**Density of states near the Fermi level, distance to the site's neighbours and substitution energy across aluminium-doped crystals**

For 6 aluminium-doped crystals, the density of states near the Fermi level, distance to the site's neighbours and substitution energy were calculated with PBEsol. The calculations were run in VASP, and the results are collected in the table below.

| crystal | crystal structure | defect | DOS within 0.4 eV of the Fermi level (states/eV per atom) | mean distance to neighbours (Å) | substitution energy (eV) |
|---|---|---|---|---|---|
| LaB6 | Pm-3m | Al-doped, cell of 28 atoms | 0.14 | 1.998 | 3.80 |
| TaSi5C6 | P3m1 | Al-doped, cell of 48 atoms | 0.18 | 1.980 | 0.90 |
| Pd2Si | P-62m | Al-doped, cell of 27 atoms | 0.26 | 2.505 | 0.21 |
| MnCoB4 | Pmm2 | Al-doped, cell of 24 atoms | 0.36 | 2.168 | 1.92 |
| Ni2Ge | P6_3/mmc | Al-doped, cell of 36 atoms | 0.56 | 2.514 | -0.62 |
| FeSe3C | R-3c | Al-doped, cell of 30 atoms | 0.59 | 2.424 | -2.97 |

A higher substitution energy usually goes together with a smaller distance to the site's neighbours in this table. The tendency does not hold for Al-doped LaB6 and Al-doped TaSi5C6: Al-doped LaB6 has the higher substitution energy, 3.80 eV against 0.90 eV, but a larger distance to the site's neighbours, 1.998 Å against 1.980 Å. The distance to the site's neighbours ranges from 1.980 Å for Al-doped TaSi5C6 to 2.514 Å for Al-doped Ni2Ge.

The defects are neutral. Their energies refer to atoms exchanged with the pure elements.